For this report I calculated the band gap and effective electron mass of 9 crystals of four elements, using r2SCAN in the unnamed code, and the results are gathered in the table below. Before these calculations, the structures were relaxed using a different method, PBEsol. The column for mean atomic mass follows from the formula alone and did not need any calculation.

| crystal | structure | band gap (eV) | mean atomic mass (u) | electron mass (mₑ) |
|---|---|---|---|---|
| Ba2TiPbO6 | Fm-3m | 2.03 | 62.6 | 0.37 |
| LuYO2F2 | R3m | 5.65 | 55.6 | 1.36 |
| Al4Ga4As5P3 | Pm | 1.48 | 53.4 | 0.19 |
| SiGeSn4N8 | Pm | 1.26 | 49.1 | 0.19 |
| LuScGa2O6 | Cm | 3.15 | 45.5 | 0.37 |
| LuScGe2O7 | C2 | 4.69 | 43.4 | 0.46 |
| Sc3AlInN5 | Cm | 1.57 | 34.7 | 0.51 |
| Sc2Ga2SiO8 | C2/m | 4.04 | 29.6 | 0.65 |
| AlGa2BN4 | P3m1 | 3.35 | 29.2 | 0.31 |

Looking at the band gap, the two ends of the range are LuYO2F2 at 5.65 eV and SiGeSn4N8 at 1.26 eV. The data suggest that the band gap tends to increase with the effective electron mass, even if not every crystal follows this. Sc3AlInN5 goes against this. Its effective electron mass is larger than that of AlGa2BN4 (0.51 mₑ against 0.31 mₑ), yet its band gap is smaller (1.57 eV against 3.35 eV).